# Computed Poisson's ratio and Debye temperature for a set of crystals of two elements

The table below lists the Poisson's ratio and Debye temperature of 12 crystals of two elements, calculated with PBE in VASP.

```
crystal              Poisson's ratio  elastic Debye temperature (K)
HfB2 (P6/mmm)                  0.137                            709
LiF (rock salt)                0.216                            702
SnC (rock salt)                0.204                            485
NbZn2 (cubic Laves)            0.250                            432
Fe3Ge (Cu3Au type)             0.329                            421
Zn3Mo (Cu3Au type)             0.268                            407
ReMo (CsCl type)               0.326                            381
Ta7Nb (Im-3m)                  0.361                            248
NiAg3 (Cu3Au type)             0.375                            230
AuPt (R-3m)                    0.391                            200
SrCa3 (Cu3Au type)             0.287                            187
GaBi (P4/mmm)                  0.408                            110
```

The Debye temperature and the Poisson's ratio broadly move in opposite directions: crystals with a higher Debye temperature mostly show a lower Poisson's ratio. Ta7Nb and SrCa3 go against this tendency. Ta7Nb has the higher Debye temperature (248 K against 187 K), yet its Poisson's ratio is higher (0.361 against 0.287). HfB2 tops the table for Debye temperature with 709 K, while GaBi comes last with 110 K.